This table gives the density, formation energy and volume per atom of 10 crystals of space group P2/m. The values come from PBEsol calculations run in VASP. Unlike the other columns, the mean atomic mass is fixed by the formula.

```
crystal	density (g/cm³)	formation energy (eV/atom)	mean atomic mass (u)	volume per atom (Å³)
Lu4Sb2AsP	9.1	-1.25	131	23.9
SrTiZn4Sb4	6.6	-0.21	88	22.3
PdPtTe2Se2	9.0	-0.37	119	22.0
LuVMo2	10.5	0.27	104	16.6
Ti2RuMo	8.2	-0.27	73	14.8
WTeO6	5.7	-1.54	51	14.8
Al2CoCu	5.9	-0.19	44	12.5
Hf3WO8	9.7	-3.10	71	12.1
MnFe2Co	8.7	0.08	56	10.8
HfTiN2	10.1	-1.95	64	10.4
```

Lu4Sb2AsP has the largest volume per atom, with 23.9 Å³. HfTiN2 has the smallest, with 10.4 Å³. Crystals with a higher mean atomic mass mostly have a larger volume per atom as well. This is a tendency, and exceptions occur. HfTiN2 and Al2CoCu form an exception. The mean atomic mass of HfTiN2 is 64 u, against 44 u for Al2CoCu. The volume per atom of HfTiN2 is 10.4 Å³, which is smaller than the 12.5 Å³ of Al2CoCu. Likewise, Hf3WO8 runs against the tendency when compared with WTeO6. Its mean atomic mass of 71 u is higher than the 51 u of WTeO6. Its volume per atom of 12.1 Å³ is smaller than the 14.8 Å³ of WTeO6.